## A table of elastic constant C44, mean nearest-neighbour distance and Young's modulus for crystals that contain gallium

We start with 8 crystals that contain gallium. Their elastic constant C44, mean nearest-neighbour distance and Young's modulus were calculated with LDA in SIESTA, and the table shows the results.

| crystal | C44 (GPa) | mean nearest-neighbour distance (Å) | Young's modulus (GPa) |
|---|---|---|---|
| Ga2Pt (antifluorite) | 28 | 2.5485 | 62.39 |
| GaInP2 (P-4m2) | 54 | 2.4110 | 107.06 |
| ZnGaAu (half-Heusler) | 16 | 2.5898 | 30.79 |
| GaN (wurtzite) | 94 | 1.9360 | 280.10 |
| GaP (zinc blende) | 69 | 2.3457 | 135.66 |
| GaP (wurtzite) | 44 | 2.3439 | 134.28 |
| GaInN2 (P-4m2) | 102 | 2.0054 | 185.66 |
| AlGaSe3 (R-3) | 23 | 2.5065 | 79.67 |

As a rule, though not without exceptions, the crystals whose Young's modulus is higher have a smaller mean nearest-neighbour distance. GaP (zinc blende) and GaP (wurtzite) are an example that does not fit. Although the Young's modulus of GaP (zinc blende) is higher (135.66 GPa, versus 134.28 GPa for GaP (wurtzite)), its mean nearest-neighbour distance is larger (2.3457 Å, versus 2.3439 Å). GaN stands out with the highest Young's modulus in the table (280.10 GPa), while the lowest Young's modulus belongs to ZnGaAu (30.79 GPa).